# Density of states near the Fermi level and work function for films with (001) faces that contain ruthenium

This page gathers density of states near the Fermi level and work function for 7 films with (001) faces that contain ruthenium. None of these numbers are measured. They come from LDA calculations run in SIESTA 5.4.2. We did not relax the structures with the same method. They had already been relaxed with PBEsol.

| crystal | crystal structure | film | DOS within 0.2 eV of the Fermi level (states/eV per atom) | work function (eV) |
|---|---|---|---|---|
| CoRu(001) | Cmcm | 11.7 Å | 1.53 | 5.183 |
| CoRuSi2(001) | P2_1 | 9.1 Å | 0.48 | 4.657 |
| AlCoRu(001) | Cmcm | 8.5 Å | 1.34 | 4.904 |
| CoRu3(001) | C2/m | 4.6 Å | 1.54 | 5.007 |
| CoRuSiGe(001) | P2_1 | 4.7 Å | 1.00 | 4.881 |
| Ru(001) | fcc | 13.2 Å | 1.33 | 4.980 |
| CoRh2Ru(001) | – | 8 Å, Ru at the surface | 1.56 | 5.268 |

The density of states near the Fermi level ranges from 0.48 states/eV per atom for CoRuSi2(001) up to 1.56 states/eV per atom for CoRh2Ru(001). On the whole, a higher density of states near the Fermi level goes with a larger work function in this table. Expect some exceptions. Compare AlCoRu(001) with Ru(001): AlCoRu(001) has a higher density of states near the Fermi level (1.34 states/eV per atom versus 1.33 states/eV per atom), and still its work function of 4.904 eV is smaller than the 4.980 eV of Ru(001).